This table holds calculated defect formation energy, maximum shift of a host atom and outward shift of the neighbours for 13 cadmium vacancies. The method is r2SCAN, the program VASP.

| crystal | crystal structure | defect | defect formation energy (eV) | max. shift of a host atom (Å) | mean outward shift of neighbours (Å) |
|---|---|---|---|---|---|
| CdSnAs2 | I-42d | Cd vacancy, cell of 31 atoms | 2.54 | 0.32 | -0.307 |
| Zn2CdS3 | P3m1 | Cd vacancy, cell of 23 atoms | 3.95 | 0.21 | -0.163 |
| Cd2TeSe | R3m | Cd vacancy (next to 3 Se and 1 Te), cell of 27 atoms | 3.23 | 0.30 | -0.113 |
| Cd3Se2S | I-4m2 | Cd vacancy (next to 4 Se), cell of 29 atoms | 3.92 | 0.22 | -0.209 |
| MgCdSeS | P3m1 | Cd vacancy, cell of 35 atoms | 3.87 | 0.27 | -0.189 |
| In2CdSe4 | P-42m | Cd vacancy, cell of 27 atoms | 2.98 | 0.71 | -0.523 |
| Mg2ZnCd2Te5 | Cm | Cd vacancy (site 1 of 2), cell of 29 atoms | 3.16 | 0.28 | -0.177 |
| Cd6Se5S | Cm | Cd vacancy (site 4 of 6), cell of 23 atoms | 3.96 | 0.12 | -0.069 |
| Cd3HgSeS3 | P3m1 | Cd vacancy (site 1 of 3), cell of 31 atoms | 4.24 | 0.22 | -0.045 |
| MgZnCd4Se6 | Cm | Cd vacancy (site 4 of 4), cell of 35 atoms | 3.81 | 0.27 | -0.181 |
| KCdSb | P4/nmm | Cd vacancy, cell of 23 atoms | 1.38 | 0.13 | 0.017 |
| MgZn2Cd3O6 | P3m1 | Cd vacancy (site 3 of 3), cell of 35 atoms | 5.48 | 0.10 | 0.048 |
| Cd2SeS | P3m1 | Cd vacancy (next to 1 S and 3 Se), cell of 35 atoms | 3.92 | 0.23 | -0.197 |

As a rule, where the defect formation energy is higher, the maximum shift of a host atom is smaller. Exceptions exist. For the Cd vacancy in MgCdSeS, the defect formation energy is 3.87 eV and the maximum shift of a host atom 0.27 Å, for the Cd vacancy in KCdSb they are 1.38 eV and 0.13 Å, so the defect formation energy of the Cd vacancy in MgCdSeS is higher while its maximum shift of a host atom is larger.

All defects are neutral. Their energies assume that atoms are exchanged with the pure elements.